Computed maximum gap near the Fermi level and outward shift of the neighbours for point defects in crystals that contain tellurium

For 13 point defects in crystals that contain tellurium, the maximum gap near the Fermi level and outward shift of the neighbours were calculated with rVV10 using the unnamed code, and the results are given in the following table.

```
crystal      crystal structure                                                defect  max. gap near the Fermi level (eV)  mean outward shift of neighbours (Å)
Ge4TeSeS2                   Pm   Ge vacancy (next to 1 S and 2 Se), cell of 31 atoms                               0.311                                 0.337
GeSb2Te2S2                 R3m      Sb-on-S antisite (6-fold site), cell of 28 atoms                               0.349                                 0.103
Ge3SnTeSe3                  Pm  Ge vacancy (next to 2 Se and 1 Te), cell of 31 atoms                               0.391                                 0.076
GeSb2Te2Se2                  –            Sb-on-Ge antisite, sheet, cell of 28 atoms                               0.645                                 0.073
Ge2Sb2Te5                P-3m1                          Ge vacancy, cell of 35 atoms                               0.471                                -0.019
GeBi2Sb2Te7               P3m1     Te-on-Bi antisite (site 2 of 2), cell of 36 atoms                               0.227                                -0.032
Mo2Te3Se                  P3m1     Se-on-Te antisite (site 1 of 3), cell of 24 atoms                               0.515                                -0.044
Ge4TeSe2S                   Pm      S-on-Se antisite (site 1 of 2), cell of 32 atoms                               0.715                                -0.091
Al4TeSeS2                 P3m1                    S-on-Te antisite, cell of 72 atoms                               0.905                                -0.095
ScGe2SbTe5                P3m1           Te vacancy (next to 3 Sb), cell of 35 atoms                               0.288                                -0.165
ThTe2I2                   C2/m                          Th vacancy, cell of 29 atoms                               0.608                                -0.184
GeBi4Te7                 P-3m1            Te vacancy (site 1 of 4), cell of 35 atoms                               0.425                                -0.201
W4Te7Se                   P3m1            Te vacancy (site 6 of 7), cell of 35 atoms                               0.373                                -0.255
```

Of the crystals in the table, the Ge vacancy in Ge4TeSeS2 had the largest outward shift of the neighbours, at 0.337 Å, and the Te vacancy in W4Te7Se the smallest, at -0.255 Å. Knowing the maximum gap near the Fermi level of a crystal in this table gave little indication of its outward shift of the neighbours. For the 9 crystals in the table that contain germanium, the outward shift of the neighbours averaged 0.009 Å. The remaining crystals averaged -0.144 Å.